Results for minimum direct gap and volume per atom of crystals of two elements

The minimum direct gap and volume per atom of 9 crystals of two elements were calculated with LDA by means of CP2K 2026.2. The values are reported in the table below. No calculation enters the mean atomic mass, which is fixed by the formula of each crystal.

```
crystal          minimum direct gap (eV)  mean atomic mass (u)  volume per atom (Å³)
TlF (rock salt)                      1.6                   112                20.057
BiI3 (P-31m)                         2.0                   147                40.607
SiGe7 (C2/m)                         0.4                    67                21.502
Si4Ge (R-3m)                         1.4                    37                19.964
In2O3 (Pbcn)                         0.9                    56                12.173
BiI (C2/m)                           0.4                   168                38.358
SbI3 (P-31m)                         1.6                   126                39.116
SiGe2 (P-3m1)                        0.9                    58                21.003
SnS (Pnma)                           0.8                    75                23.038
```

In general, a higher mean atomic mass is accompanied by a larger volume per atom, although the relation is not strict. The tendency does not hold for TlF and SiGe7. Here TlF has the higher mean atomic mass (112 u, against 67 u for SiGe7), but its volume per atom, 20.057 Å³, is smaller than the 21.502 Å³ found for SiGe7. Of all entries, the volume per atom of BiI3 is the largest, with 40.607 Å³. The volume per atom of In2O3 is the smallest, with 12.173 Å³. A mean volume per atom of 39.360 Å³ is obtained for the 3 crystals that contain iodine, as compared with 19.623 Å³ for the others.